# Computed maximum gap near the Fermi level, change in volume per atom and distance to the site's neighbours, point defects in crystals that contain lithium

The table lists the maximum gap near the Fermi level, change in volume per atom and distance to the site's neighbours of 11 point defects in crystals that contain lithium, calculated with PBE in VASP.

| crystal | crystal structure | defect | max. gap near the Fermi level (eV) | change in volume (%) | mean distance to neighbours (Å) |
|---|---|---|---|---|---|
| Li2ZnCdP2 | P-4m2 | 25% Sn | 0.3 | 8.31 | 2.754 |
| LiTaO3 | R3c | Hg-doped, cell of 40 atoms | 2.7 | 4.93 | 2.590 |
| CaLiIrH6 | F-43m | Na-doped, cell of 36 atoms | 3.4 | 2.14 | 2.558 |
| LiAgF2 | P3m1 | Pb-doped, cell of 36 atoms | 1.6 | 3.93 | 2.389 |
| Li2ZrTeO6 | R3 | 12.5% Pb | 1.4 | 6.37 | 2.371 |
| LiAsO3 | R-3 | 12.5% Sn | 3.1 | 2.95 | 2.073 |
| Li4Br3Cl | Pm-3m | O-doped, cell of 32 atoms | 5.1 | -4.27 | 1.973 |
| LiO | P6_3/mmc | F-doped, cell of 32 atoms | 2.1 | 2.24 | 1.968 |
| Ba3Na2SrLi2H12 | P-4m2 | Mg-doped, cell of 40 atoms | 1.8 | 2.06 | 1.934 |
| Li4TiO4 | Cmcm | V-doped, cell of 36 atoms | 3.3 | -0.48 | 1.815 |
| Li3PO4 | Pmn2_1 | Si-doped, cell of 32 atoms | 5.7 | 1.29 | 1.644 |

As a tendency, the maximum gap near the Fermi level is smaller where the change in volume per atom is larger. LiAsO3 with 12.5% Sn and Mg-doped Ba3Na2SrLi2H12 go against it. Although the change in volume per atom of LiAsO3 with 12.5% Sn (2.95 %) is larger than that of Mg-doped Ba3Na2SrLi2H12 (2.06 %), its maximum gap near the Fermi level (3.1 eV) is larger than the 1.8 eV of Mg-doped Ba3Na2SrLi2H12. Si-doped Li3PO4 has the largest maximum gap near the Fermi level in the table, 5.7 eV. Li2ZnCdP2 with 25% Sn has the smallest maximum gap near the Fermi level, 0.3 eV.